### Table of Debye temperature and maximum zone-centre phonon frequency without LO shift for crystals of three elements

Here you find calculated Debye temperature and maximum zone-centre phonon frequency without LO shift for 14 crystals of three elements. The method is PET-OMat-S, and the program is UPET 0.3.1.

```json
[
  {"crystal": "VNiPd", "structure": "Imm2", "elastic Debye temperature (K)": 390, "max. phonon at Γ, no LO shift (cm⁻¹)": 236.02},
  {"crystal": "La2ZnAg", "structure": "P4/mmm", "elastic Debye temperature (K)": 194, "max. phonon at Γ, no LO shift (cm⁻¹)": 112.19},
  {"crystal": "ZnCd7Te8", "structure": "P3m1", "elastic Debye temperature (K)": 158, "max. phonon at Γ, no LO shift (cm⁻¹)": 168.53},
  {"crystal": "Hf2AlCu", "structure": "P4/mmm", "elastic Debye temperature (K)": 265, "max. phonon at Γ, no LO shift (cm⁻¹)": 282.70},
  {"crystal": "Na3Li2Cl5", "structure": "C2/m", "elastic Debye temperature (K)": 324, "max. phonon at Γ, no LO shift (cm⁻¹)": 265.04},
  {"crystal": "NbV2Ga", "structure": "Ama2", "elastic Debye temperature (K)": 289, "max. phonon at Γ, no LO shift (cm⁻¹)": 249.62},
  {"crystal": "TbLuTe2", "structure": "R-3m", "elastic Debye temperature (K)": 176, "max. phonon at Γ, no LO shift (cm⁻¹)": 147.49},
  {"crystal": "NbVO4", "structure": "P-42_1m", "elastic Debye temperature (K)": 585, "max. phonon at Γ, no LO shift (cm⁻¹)": 784.02},
  {"crystal": "LiAuI2", "structure": "R3m", "elastic Debye temperature (K)": 109, "max. phonon at Γ, no LO shift (cm⁻¹)": 253.98},
  {"crystal": "Cu3AgPt", "structure": "Cm", "elastic Debye temperature (K)": 240, "max. phonon at Γ, no LO shift (cm⁻¹)": 220.23},
  {"crystal": "TaAsP", "structure": "C2/m", "elastic Debye temperature (K)": 370, "max. phonon at Γ, no LO shift (cm⁻¹)": 334.34},
  {"crystal": "GdInN2", "structure": "R-3m", "elastic Debye temperature (K)": 370, "max. phonon at Γ, no LO shift (cm⁻¹)": 500.91},
  {"crystal": "Ti2AlGa", "structure": "Cmmm", "elastic Debye temperature (K)": 465, "max. phonon at Γ, no LO shift (cm⁻¹)": 319.48},
  {"crystal": "TaW2N3", "structure": "R32", "elastic Debye temperature (K)": 496, "max. phonon at Γ, no LO shift (cm⁻¹)": 520.76}
]
```

La2ZnAg has the lowest maximum zone-centre phonon frequency without LO shift of all entries. NbVO4 has the highest maximum zone-centre phonon frequency without LO shift. As a rule, a higher Debye temperature comes with a higher maximum zone-centre phonon frequency without LO shift. There may be exceptions. Compare VNiPd (Debye temperature 390 K, maximum zone-centre phonon frequency without LO shift 236.02 cm⁻¹) with Hf2AlCu (Debye temperature 265 K, maximum zone-centre phonon frequency without LO shift 282.70 cm⁻¹). VNiPd has the higher Debye temperature, yet the lower maximum zone-centre phonon frequency without LO shift.